**Table of films with (100) faces with maximum atomic spin moment and surface energy**

The table holds 8 films with (100) faces. It lists their maximum atomic spin moment and surface energy. CP2K was used to compute these with PBE.

<table>
<tr><th>crystal</th><th>crystal structure</th><th>film</th><th>max. spin moment of an atom (μB)</th><th>surface energy (J/m²)</th></tr>
<tr><td>NbMnO4(100)</td><td>I-4m2</td><td>5.9 Å</td><td>4.25</td><td>0.537</td></tr>
<tr><td>FeCoB2(100)</td><td>Pmn2_1</td><td>7.5 Å</td><td>2.33</td><td>3.051</td></tr>
<tr><td>Fe2SiGe(100)</td><td>P2_1</td><td>4.6 Å</td><td>2.22</td><td>1.330</td></tr>
<tr><td>VO2(100)</td><td>rutile</td><td>4.6 Å</td><td>1.19</td><td>0.602</td></tr>
<tr><td>TiVO4(100)</td><td>Cmmm</td><td>6.5 Å</td><td>1.10</td><td>0.141</td></tr>
<tr><td>LiNiO2(100)</td><td>C2/m</td><td>9.6 Å</td><td>0.83</td><td>1.092</td></tr>
<tr><td>CoRuSi2(100)</td><td>P2_1</td><td>9.2 Å</td><td>0.00</td><td>2.421</td></tr>
<tr><td>TiNbO4(100)</td><td>I-4m2</td><td>3.9 Å</td><td>0.00</td><td>0.517</td></tr>
</table>

No clear link between the maximum atomic spin moment and the surface energy appears in this table.